## A table of point defects in crystals that contain oxygen and their maximum gap near the Fermi level and maximum shift of a host atom

Below you will find 14 point defects in crystals that contain oxygen, each with its maximum gap near the Fermi level and maximum shift of a host atom. These numbers were calculated, not measured: the method is PBE, and the program is VASP 6.6.1.

| crystal | crystal structure | defect | max. gap near the Fermi level (eV) | max. shift of a host atom (Å) |
|---|---|---|---|---|
| Zn4CdO5 | R3m | O vacancy (site 2 of 5), cell of 29 atoms | 0.8 | 0.42 |
| MgZnAl4O8 | F-43m | H interstitial, cell of 29 atoms | 1.2 | 0.05 |
| GeSn3O8 | Pmm2 | O vacancy (site 8 of 8), cell of 23 atoms | 1.3 | 0.63 |
| SiO2 | P4_2/mnm | O vacancy, cell of 23 atoms | 3.5 | 0.08 |
| Ba2ScTaO6 | P4/mmm | H interstitial, cell of 31 atoms | 0.6 | 0.09 |
| Hf3SnO8 | P-43m | O interstitial, cell of 25 atoms | 3.1 | 1.12 |
| Li2O | antifluorite | O vacancy, cell of 47 atoms | 2.5 | 0.08 |
| Al2O3 | C2/m | O vacancy (site 1 of 3), cell of 29 atoms | 3.2 | 0.21 |
| HfTiO4 | Pmn2_1 | Hf vacancy, cell of 23 atoms | 2.4 | 0.90 |
| CeO2 | fluorite | O interstitial, cell of 25 atoms | 1.7 | 0.18 |
| MgZnO2 | R3m | Mg vacancy (site 2 of 2), cell of 31 atoms | 1.5 | 0.24 |
| Ba2ZrSnO6 | Fm-3m | Ba vacancy, cell of 39 atoms | 3.7 | 0.10 |
| MgTi2MnO6 | R3 | Ti-on-Mn antisite, cell of 40 atoms | 0.8 | 0.11 |
| ZrHf2MoO8 | Amm2 | O vacancy (site 2 of 6), cell of 23 atoms | 1.3 | 0.53 |

The maximum shift of a host atom does not follow the maximum gap near the Fermi level in any clear way for these crystals. The 3 crystals that contain zinc have a mean maximum gap near the Fermi level of 1.2 eV. For the others, the mean is 2.2 eV.